### Table: change in volume per atom, distance to the site's neighbours and maximum gap near the Fermi level, point defects in crystals that contain carbon

Table of change in volume per atom, distance to the site's neighbours and maximum gap near the Fermi level, calculated with r2SCAN in the unnamed code, covering 6 point defects in crystals that contain carbon.

| crystal | crystal structure | defect | change in volume (%) | mean distance to neighbours (Å) | max. gap near the Fermi level (eV) |
|---|---|---|---|---|---|
| C | diamond | 1.85% N | 0.356 | 1.598 | 3.352 |
| SiC | P6_3mc | 2.78% N | -0.279 | 1.911 | 2.489 |
| GeC | P3m1 | B-doped, cell of 40 atoms | 0.865 | 2.008 | 1.812 |
| SnC | P6_3mc | 6.25% V, +0.8% biaxial strain in the (0001) plane | -0.804 | 2.038 | 0.545 |
| Si5SnC6 | P3m1 | P-doped, cell of 48 atoms | 2.355 | 2.185 | 0.422 |
| Mg2C | antifluorite | Co-doped, cell of 48 atoms | -0.824 | 2.310 | 0.804 |

The largest distance to the site's neighbours in the table is that of Co-doped Mg2C (2.310 Å), the smallest that of C with 1.85% N (1.598 Å). On the whole, crystals with a larger maximum gap near the Fermi level have a smaller distance to the site's neighbours, though not without exception. Against the trend, Co-doped Mg2C has a distance to the site's neighbours of 2.310 Å, larger than the 2.038 Å of SnC with 6.25% V, even though its maximum gap near the Fermi level of 0.804 eV is larger than the 0.545 eV of SnC with 6.25% V.